## Calculated bulk modulus, shear modulus and elastic constant C44 of crystals of space group Pa-3

The table lists 6 crystals of space group Pa-3 with their bulk modulus, shear modulus and elastic constant C44. All values were calculated with PBEsol in SIESTA.

```
crystal,bulk modulus (GPa),shear modulus (GPa),C44 (GPa)
PtAs2,144,83.33,66
HfO2,257,106.90,98
GaP,80,55.58,57
PtBi2,95,30.99,25
NiP2,164,106.65,81
TiO2,262,105.86,94
```

The elastic constant C44 ranges from 25 GPa for PtBi2 to 98 GPa for HfO2. The elastic constant C44 and the shear modulus tend to rise together. A higher elastic constant C44 usually comes with a higher shear modulus. An exception to the trend: TiO2 has a higher elastic constant C44 than NiP2 (94 GPa against 81 GPa), but a lower shear modulus (105.86 GPa against 106.65 GPa).